### Calculated density of states near the Fermi level and formation energy of crystals of space group Amm2

For 13 crystals of space group Amm2 I calculated the density of states near the Fermi level and formation energy with PBEsol, running the calculations in VASP. The table lists the results. The mean atomic mass is not a result of the calculations. It follows directly from each formula.

```
crystal      mean atomic mass (u)  DOS within 0.2 eV of the Fermi level (states/eV per atom)  formation energy (eV/atom)
Ga2W2BC                      88.3                                                        0.4                       0.285
Au2GeSbP                    123.9                                                        0.4                       0.184
CuAgO4                       39.2                                                        0.7                       0.106
AgAu2Pt3                    181.2                                                        0.5                       0.013
MnFe2Ni2Pd3                  75.4                                                        0.9                      -0.005
Zn3GaNi3Sb                   70.5                                                        0.4                      -0.081
Ni2CuSn                      74.9                                                        0.6                      -0.166
CdHgTeSe                    129.9                                                        0.2                      -0.201
CdSnSbCl                     97.1                                                        0.3                      -0.255
TiCoSi4                      36.5                                                        0.6                      -0.385
CoNi5Si2Ge                   53.5                                                        0.5                      -0.489
RuPbTeO3                     80.6                                                        0.5                      -0.660
Ta3W2N5                      98.1                                                        0.4                      -0.940
```

I could not find a clear link between the mean atomic mass and the formation energy in these data.